Crystals that contain hydrogen: minimum direct gap and mean nearest-neighbour distance

The following data cover 10 crystals that contain hydrogen. Their minimum direct gap and mean nearest-neighbour distance were calculated with PBE+D3(BJ), using VASP. The mean atomic mass requires no calculation, being determined by the formula.

```
crystal   structure  minimum direct gap (eV)  mean nearest-neighbour distance (Å)  mean atomic mass (u)
LiHO           Cmcm                    3.990                                1.290                     8
AsHO3           R-3                    2.874                                1.611                    25
CaCdH2F2       Cmmm                    3.603                                1.971                    32
LiHO         P4/nmm                    4.373                                1.295                     8
MgZnH4O4       P2/m                    3.213                                1.200                    16
LiH2N      P4_2/ncm                    3.522                                1.291                     6
LuCuH2F2        R3m                    1.869                                2.033                    46
H2O          P4_2nm                    5.547                                0.991                     6
Mg3H4Se5      P-3m1                    2.488                                1.890                    39
H2O        I4_1/amd                    5.636                                0.991                     6
```

The mean nearest-neighbour distances and mean atomic masses broadly rise together: crystals with a larger mean nearest-neighbour distance mostly show a higher mean atomic mass. Compare LiH2N with MgZnH4O4: the mean nearest-neighbour distance is 1.291 Å for LiH2N and 1.200 Å for MgZnH4O4, so larger for LiH2N, whereas the mean atomic mass of LiH2N, 6 u, is lower than that of MgZnH4O4, 16 u.